### Point defects in crystals that contain germanium: outward shift of the neighbours and maximum shift of a host atom

Listed here are 12 point defects in crystals that contain germanium and their outward shift of the neighbours and maximum shift of a host atom, each value calculated by UPET with PET-OMat-S.

```
crystal	crystal structure	defect	mean outward shift of neighbours (Å)	max. shift of a host atom (Å)
Si5Ge3	P-43m	Si vacancy (next to 4 Si), cell of 31 atoms	-0.300	0.3
Si2GeSn	P3m1	Si-on-Sn antisite, cell of 36 atoms	-0.178	0.2
Si3Ge3N8	Cc	N vacancy (site 1 of 8), cell of 27 atoms	-0.060	0.1
Si4GeSn3	P-43m	Si-on-Ge antisite, cell of 32 atoms	-0.055	0.1
Ta3SiGe5	C2	Ge vacancy (next to 5 Ge and 5 Ta), cell of 26 atoms	-0.026	0.2
SrAlGe	P-6m2	Al-on-Ge antisite, cell of 24 atoms	0.008	0.0
BeCdGe2As4	I-4	As-on-Cd antisite, cell of 32 atoms	0.013	0.1
Si3Ge	P3m1	Ge-on-Si antisite (site 6 of 9), cell of 36 atoms	0.042	0.0
SiGe	C2/c	Ge-on-Si antisite, cell of 64 atoms	0.043	0.0
VGe3	Pm-3n	V vacancy, cell of 31 atoms	0.049	0.0
GeSn2Se6	–	Sn-on-Se antisite (next to 1 Ge and 2 Sn), sheet, cell of 27 atoms	0.297	0.6
GeSn2Te2S	P3m1	Sn vacancy (3-fold site), cell of 23 atoms	0.328	0.4
```

- The largest outward shift of the neighbours belongs to the Sn vacancy in GeSn2Te2S (0.328 Å), the smallest outward shift of the neighbours to the Si vacancy in Si5Ge3 (−0.300 Å).
- Between maximum shift of a host atom and outward shift of the neighbours the table shows no evident link.
- Outward shift of the neighbours averages −0.076 Å over the 7 crystals that contain silicon and 0.139 Å over the remaining ones.